The table below lists the elastic constant C12, longitudinal speed of sound and minimum direct gap of 17 crystals of space group I-42d, all calculated with PBEsol in VASP.

<table>
<tr><th>crystal</th><th>C12 (GPa)</th><th>longitudinal speed of sound (km/s)</th><th>minimum direct gap (eV)</th></tr>
<tr><td>TiZnN2</td><td>139.83</td><td>7.075</td><td>2.50</td></tr>
<tr><td>TiCdN2</td><td>125.26</td><td>6.093</td><td>2.55</td></tr>
<tr><td>B2CS</td><td>83.51</td><td>12.792</td><td>1.18</td></tr>
<tr><td>CuBSe2</td><td>76.92</td><td>5.424</td><td>1.36</td></tr>
<tr><td>CuBTe2</td><td>57.23</td><td>4.641</td><td>1.10</td></tr>
<tr><td>BeSnP2</td><td>54.85</td><td>6.030</td><td>0.97</td></tr>
<tr><td>MgSiP2</td><td>54.76</td><td>7.186</td><td>1.15</td></tr>
<tr><td>CdSnP2</td><td>51.94</td><td>4.661</td><td>0.36</td></tr>
<tr><td>CdSiAs2</td><td>50.65</td><td>4.663</td><td>0.58</td></tr>
<tr><td>BeSnAs2</td><td>48.83</td><td>4.856</td><td>0.80</td></tr>
<tr><td>AlAgTe2</td><td>42.24</td><td>3.687</td><td>1.10</td></tr>
<tr><td>LiGaS2</td><td>30.85</td><td>5.058</td><td>3.03</td></tr>
<tr><td>KGaS2</td><td>28.71</td><td>4.020</td><td>2.58</td></tr>
<tr><td>LiGaSe2</td><td>25.63</td><td>3.810</td><td>2.12</td></tr>
<tr><td>NaGaSe2</td><td>25.23</td><td>3.182</td><td>1.74</td></tr>
<tr><td>GeSe2</td><td>-0.80</td><td>2.639</td><td>1.58</td></tr>
<tr><td>SiSe2</td><td>-1.92</td><td>3.270</td><td>2.33</td></tr>
</table>

On the whole, the elastic constant C12 rises with the longitudinal speed of sound. LiGaS2 and CuBTe2 run against this pattern. LiGaS2 has the higher longitudinal speed of sound (5.058 km/s vs. 4.641 km/s), and still its elastic constant C12, 30.85 GPa, is lower than the 57.23 GPa found for CuBTe2. Another case runs against the tendency as well. Although the longitudinal speed of sound of MgSiP2 (7.186 km/s) is higher than that of CuBSe2 (5.424 km/s), the elastic constant C12 of MgSiP2 is lower than that of CuBSe2, with 54.76 GPa against 76.92 GPa. TiZnN2 has the highest elastic constant C12 in the table, at 139.83 GPa, and SiSe2 has the lowest elastic constant C12, at -1.92 GPa.